These 14 crystals of space group Pmc2_1 that contain germanium are listed with their lattice parameter b and mean nearest-neighbour distance, which we calculated with PBE in GPAW.

```
crystal,b (Å),mean nearest-neighbour distance (Å)
CoNiSiGe,5.901,2.309
NaGe3P3,8.500,2.461
NiPtGe2,6.056,2.424
Pt2SiGe,6.114,2.455
Co2SiGe,6.089,2.314
PtIrGe2,6.273,2.490
TiPtSiGe,6.560,2.523
Pd2SiGe,6.263,2.480
CoNiGe2,5.944,2.344
PtRuSiGe,6.511,2.451
Ni2SiGe,5.729,2.317
CoPtSiGe,6.132,2.334
PdPtGe2,6.247,2.512
HfNiGe2,6.739,2.508
```

Sort by lattice parameter b and the mean nearest-neighbour distance mostly climbs along, though a few crystals step out of line. Compare NaGe3P3 and PdPtGe2. The lattice parameter b of NaGe3P3 is larger (8.500 Å against 6.247 Å), but its mean nearest-neighbour distance is smaller (2.461 Å against 2.512 Å).

Down one group, Ni2SiGe 2.317 Å, Pd2SiGe 2.480 Å, Pt2SiGe 2.455 Å, the mean nearest-neighbour distance goes up at some steps and down at others. TiPtSiGe has the largest mean nearest-neighbour distance in the table, 2.523 Å, while CoNiSiGe has the smallest, 2.309 Å.

Calculations of this kind cannot show whether each of these crystals can be made, and some of them exist only on paper.